# Volume per atom and density of crystals that contain iodine

Here are 16 crystals that contain iodine. The columns show volume per atom and density. These are calculated values. The method is PET-OMAD-S, and the program is UPET. The mean atomic mass is known from the formula alone. The calculations do not produce it.

```
crystal             mean atomic mass (u)  volume per atom (Å³)  density (g/cm³)
LaI3 (Fm-3m)                         130                34.102            6.325
CsPbI2Br (P4/mmm)                    135                45.867            4.879
KI (CsCl type)                        83                37.747            3.651
Cs2ICl (P4/mmm)                      107                49.346            3.602
K2InBiI6 (Fm-3m)                     116                46.401            4.163
CsRbIBr (P4/mmm)                     106                48.567            3.634
NaI (rock salt)                       75                32.913            3.781
K2LiBiI6 (Fm-3m)                     106                41.101            4.264
Cu2HgI4 (I-42m)                      119                31.883            6.215
BaCaIN (Pmm2)                         80                32.716            4.039
BaSrAsI (R3m)                        107                37.442            4.732
K2IF (P4/mmm)                         56                34.206            2.720
Cs8Mg4Sb3AsI4 (P1)                   105                44.590            3.926
Na4I3F (Pm-3m)                        61                29.273            3.486
GaCuI4 (I-4)                         107                35.205            5.038
AgHgTeI (Pmma)                       141                33.891            6.896
```

AgHgTeI has the highest density in the table, at 6.896 g/cm³. K2IF has the lowest, at 2.720 g/cm³. There is a trend here. Where the mean atomic mass is higher, the density is mostly higher as well. An exception is Cs2ICl compared with BaCaIN. Its mean atomic mass is higher: 107 u versus 80 u. Its density is lower: 3.602 g/cm³ versus 4.039 g/cm³. The atoms of Cs2ICl are heavier than those of BaCaIN. Still, Cs2ICl is less dense. Its volume per atom is 49.346 Å³. For BaCaIN it is 32.716 Å³. Density is mean atomic mass divided by volume per atom. So this difference in volume explains the result. Consider the crystals that contain potassium. There are 4 of them. On average their density is 3.700 g/cm³, against 4.713 g/cm³ for the others.